## Densities of states near the Fermi level of crystals that contain carbon: calculated values

The table lists the densities of states near the Fermi level of 10 crystals that contain carbon, calculated with PBE+SOC in Elk. The crystal structures were relaxed beforehand with a different method, PBE. The mean atomic mass is given for reference. It comes from the formula, not from the calculations.

| crystal | structure | mean atomic mass (u) | DOS within 0.2 eV of the Fermi level (states/eV per atom) |
|---|---|---|---|
| NbC | zinc blende | 52.5 | 0.500 |
| TiC | rock salt | 29.9 | 0.148 |
| ZrC | rock salt | 51.6 | 0.150 |
| HfC | rock salt | 95.3 | 0.138 |
| ZnNi3C | Pm-3m | 50.7 | 0.829 |
| AlNi3C | Pm-3m | 43.0 | 0.434 |
| MgNi3C | Pm-3m | 42.5 | 0.877 |
| TaC | rock salt | 96.5 | 0.325 |
| WC | zinc blende | 97.9 | 0.524 |
| Ni3PbC | Pm-3m | 79.1 | 0.778 |

The extremes of density of states near the Fermi level are 0.877 states/eV per atom for MgNi3C and 0.138 states/eV per atom for HfC. The density of states near the Fermi level does not follow the mean atomic mass in any clear way here. For the 4 crystals that contain nickel, the mean density of states near the Fermi level is 0.730 states/eV per atom, compared with 0.297 states/eV per atom for the others.